# Table of longitudinal speed of sound, elastic constant C11, elastic constant C13 and maximum zone-centre phonon frequency without LO shift for crystals that contain nickel

Each row gives one of 10 crystals that contain nickel. The columns hold the longitudinal speed of sound, elastic constant C11, elastic constant C13 and maximum zone-centre phonon frequency without LO shift, as calculated with SevenNet-l3i5 in SevenNet 0.13.0.

```
crystal     structure  longitudinal speed of sound (km/s)  C11 (GPa)  C13 (GPa)  max. phonon at Γ, no LO shift (cm⁻¹)
NiAuSn2          P3m1                                3.44        117       73.8                                 232.4
InNi3Sn2       P6/mmm                                4.34        152       75.7                                 229.0
Ni3Au            R-3m                                4.55        267      113.1                                 296.0
Mn3Ni3Ge2        R-3m                                4.82        279       86.2                                 274.7
InNi3          I4/mmm                                4.82        203      138.8                                 239.2
Al4CoNiAg2       I4mm                                5.02        200      129.6                                 299.7
Mn2Ni5Pt       P4/mmm                                5.08        295      144.0                                 253.3
CoNi6Pt        P4/mmm                                5.59        303      199.5                                 285.0
NiRu5           P-3m1                                5.70        372      186.1                                 251.2
Ni4Ru5         I4/mmm                                5.88        381      249.3                                 272.6
```

Where the elastic constant C13 is higher, the longitudinal speed of sound is mostly higher too. Ni3Au and Mn3Ni3Ge2 do not fit the tendency. The elastic constant C13 is 113.1 GPa for Ni3Au and 86.2 GPa for Mn3Ni3Ge2. The longitudinal speed of sound is 4.55 km/s for Ni3Au and 4.82 km/s for Mn3Ni3Ge2, so the longitudinal speed of sound of Ni3Au is lower. The highest longitudinal speed of sound here is 5.88 km/s, for Ni4Ru5. The lowest is 3.44 km/s, for NiAuSn2.